### Quasiparticle mass enhancement and maximum instantaneous d-shell moment of elemental crystals

For 9 elemental crystals, the quasiparticle mass enhancement and maximum instantaneous d-shell moment shown below come from calculations with PBEsol+DMFT, run in w2dynamics 1.1.5 on the bands of Quantum ESPRESSO 7.5. The structures themselves come from an earlier relaxation with PBEsol. DMFT describes the paramagnet at 600 K.

| crystal | structure | mass enhancement | max. instantaneous moment of a d shell (μB) |
|---|---|---|---|
| Co | fcc | 2.0 | 1.575 |
| Ni | hcp | 2.3 | 1.040 |
| Ni | R-3m | 2.2 | 1.041 |
| Fe | fcc | 1.9 | 1.908 |
| Ni | fcc | 2.2 | 1.039 |
| Co | hcp | 2.0 | 1.579 |
| Ti | hcp | 1.2 | 1.677 |
| Fe | hcp | 1.5 | 1.847 |
| Mo | fcc | 1.1 | 1.769 |

Looking at quasiparticle mass enhancement alone, Ni (hcp) leads with 2.3, and Mo trails with 1.1. Where the maximum instantaneous d-shell moment is larger, the quasiparticle mass enhancement is mostly smaller. Fe (fcc) and Ti go against this tendency. Fe (fcc) has the larger maximum instantaneous d-shell moment (1.908 μB against 1.677 μB), yet its quasiparticle mass enhancement is larger than that of Ti: 1.9 compared with 1.2. Among the 3 crystals that contain nickel, the mean quasiparticle mass enhancement is 2.2. For all the others it is 1.6.